### Table of density of states near the Fermi level, elastic constant C11 and mean nearest-neighbour distance for crystals of three elements

Here we give the density of states near the Fermi level, elastic constant C11 and mean nearest-neighbour distance of 12 crystals of three elements. The values come from PBEsol calculations in VASP.

| crystal | structure | DOS within 0.2 eV of the Fermi level (states/eV per atom) | C11 (GPa) | mean nearest-neighbour distance (Å) |
|---|---|---|---|---|
| Sc4Al3Ru | Im-3m | 0.604 | 136.1 | 2.861 |
| TiCu2Au | P4/mmm | 0.799 | 154.1 | 2.630 |
| LaAl3Ag2 | P6/mmm | 0.300 | 155.1 | 2.784 |
| GaCuS2 | P4/mmm | 0.367 | 161.3 | 2.455 |
| HfInCu2 | Heusler | 0.319 | 180.9 | 2.733 |
| Li2GaNi3 | R-3m | 0.597 | 185.4 | 2.500 |
| ZrInNi2 | Heusler | 0.801 | 212.7 | 2.698 |
| SrFeO3 | cubic perovskite | 0.225 | 293.8 | 2.055 |
| Ta2Al3Pt | R-3m | 0.437 | 336.6 | 2.637 |
| NbSiC2 | P-4m2 | 0.631 | 344.5 | 1.960 |
| HfNbB2 | R-3m | 0.374 | 366.8 | 2.318 |
| ScTi3N4 | Pm-3m | 0.393 | 554.3 | 2.134 |

The table shows a trend. When the elastic constant C11 is higher, the mean nearest-neighbour distance is mostly smaller. Compare HfInCu2 and TiCu2Au: elastic constant C11 180.9 GPa and 154.1 GPa, mean nearest-neighbour distance 2.733 Å and 2.630 Å. Here the crystal with the higher elastic constant C11 has the larger mean nearest-neighbour distance, against the trend. Split the table in two. The 3 crystals that contain copper have a mean elastic constant C11 of 165.4 GPa. The remaining ones average 287.3 GPa.